The 6 crystals of space group Fd-3m in the following table are characterised by their formation energy and lattice parameter a, each value being the result of a calculation with PBEsol+D3(BJ) in GPAW.

<table>
<tr><th>crystal</th><th>formation energy (eV/atom)</th><th>a (Å)</th></tr>
<tr><td>SiO2</td><td>-2.7366</td><td>7.462</td></tr>
<tr><td>GeO2</td><td>-1.4456</td><td>8.004</td></tr>
<tr><td>SnO2</td><td>-1.2070</td><td>8.807</td></tr>
<tr><td>CO2</td><td>-0.3966</td><td>6.307</td></tr>
<tr><td>LiCd</td><td>-0.2796</td><td>6.458</td></tr>
<tr><td>LiAl</td><td>-0.1846</td><td>6.232</td></tr>
</table>

- The lattice parameters a range from 6.232 Å for LiAl up to 8.807 Å for SnO2.
- The formation energy and the lattice parameter a tend to run in opposite directions: where the formation energy is higher, the lattice parameter a is mostly smaller.
- The tendency does not hold everywhere. Compared with SiO2, SnO2 has the higher formation energy (-1.2070 eV/atom against -2.7366 eV/atom) but a lattice parameter a that is larger, 8.807 Å against 7.462 Å.